Comparison of crystals that contain magnesium by density and mean nearest-neighbour distance

Below are the density and mean nearest-neighbour distance of 15 crystals that contain magnesium, obtained from PET-OMAD-S calculations in UPET 0.3.1. The mean atomic mass is independent of the calculations, being determined by the formula.

| crystal | structure | density (g/cm³) | mean atomic mass (u) | mean nearest-neighbour distance (Å) |
|---|---|---|---|---|
| MgSiP2 | Pna2_1 | 2.3 | 28.58 | 2.3106 |
| Mg7Zn | P-6m2 | 2.3 | 29.44 | 3.0671 |
| MgZnO2 | Cm | 4.3 | 30.42 | 1.9689 |
| MgVSbO6 | Cm | 4.6 | 32.56 | 1.8413 |
| Mg2ScCuS4 | I-42m | 2.8 | 35.67 | 2.3557 |
| MgInP2C2 | Pmm2 | 3.7 | 37.52 | 1.9543 |
| MgZnS2 | R3m | 3.1 | 38.45 | 2.3520 |
| MgZn2S3 | Pmn2_1 | 3.4 | 41.87 | 2.3397 |
| CaMg2SbN | P4/mmm | 4.1 | 44.89 | 2.4068 |
| Mg4TeSeS2 | R3m | 3.0 | 45.99 | 2.5133 |
| Sr2MgWO6 | I4/m | 6.5 | 47.94 | 2.0670 |
| Mg2Cd | Cmcm | 4.3 | 53.67 | 3.0335 |
| MgHgS2 | P4/mmm | 6.3 | 72.25 | 2.6660 |
| MgAg3 | I4/mmm | 8.5 | 86.98 | 2.8804 |
| CaMgW2Se8 | I-4 | 5.7 | 88.65 | 2.4211 |

Ordered by density, the crystals fall roughly into the same order of mean atomic mass. The trend does not hold for MgVSbO6 relative to Mg4TeSeS2. The density is higher for MgVSbO6 (4.6 g/cm³) than for Mg4TeSeS2 (3.0 g/cm³), while the mean atomic mass is lower for MgVSbO6 (32.56 u) than for Mg4TeSeS2 (45.99 u).

Although the atoms of Mg4TeSeS2 are heavier than those of MgVSbO6, Mg4TeSeS2 is the less dense crystal. Density is mean atomic mass over volume per atom, and the volume per atom of Mg4TeSeS2, 25.871 Å³, exceeds that of MgVSbO6, 11.691 Å³, enough to outweigh the greater mass. Another counterexample concerns MgZnO2 and MgZnS2. Although MgZnO2 has the higher density of the two (4.3 g/cm³ versus 3.1 g/cm³), its mean atomic mass is lower (30.42 u versus 38.45 u). Density is mean atomic mass divided by volume per atom, so the roomier packing of MgZnS2 (20.840 Å³ per atom, against 11.863 Å³ for MgZnO2) makes it less dense than MgZnO2 even though its atoms are heavier.